Below, the elastic constant C11 and maximum zone-centre phonon frequency without LO shift of 15 crystals of space group I4/mmm are shown. These values were obtained from HSE06 calculations in the unnamed plane-wave code.

| crystal | C11 (GPa) | max. phonon at Γ, no LO shift (cm⁻¹) |
|---|---|---|
| Ti3VC4 | 605.4 | 710.7 |
| Hf3C2N | 539.4 | 646.2 |
| Zr3C2N | 508.0 | 616.5 |
| WSi2 | 468.4 | 450.6 |
| TiCo2Si2 | 330.2 | 565.8 |
| NbAl5Ir2 | 327.7 | 395.4 |
| Al4Co2AgRu | 321.8 | 400.2 |
| V2Ga | 289.5 | 305.7 |
| V2Al | 286.9 | 354.5 |
| NbAl5Ni2 | 278.1 | 374.1 |
| NbAl5Pt2 | 229.2 | 357.6 |
| TaNbGe | 222.4 | 259.6 |
| Zr2N2O | 199.6 | 758.2 |
| InNiSn | 144.2 | 190.0 |
| AlHg2 | 46.0 | 167.2 |

At the top of the range in maximum zone-centre phonon frequency without LO shift stands Zr2N2O, with 758.2 cm⁻¹. At the bottom stands AlHg2, with 167.2 cm⁻¹. A tendency is seen between maximum zone-centre phonon frequency without LO shift and elastic constant C11. Where the maximum zone-centre phonon frequency without LO shift is higher, the elastic constant C11 is mostly higher too. One exception is Zr2N2O compared with NbAl5Ir2: Zr2N2O has the higher maximum zone-centre phonon frequency without LO shift of the two (758.2 cm⁻¹ against 395.4 cm⁻¹), yet its elastic constant C11 is lower (199.6 GPa against 327.7 GPa). Of these crystals, 3 contain nitrogen. Their mean maximum zone-centre phonon frequency without LO shift is 673.6 cm⁻¹. For the others, it is 377.6 cm⁻¹.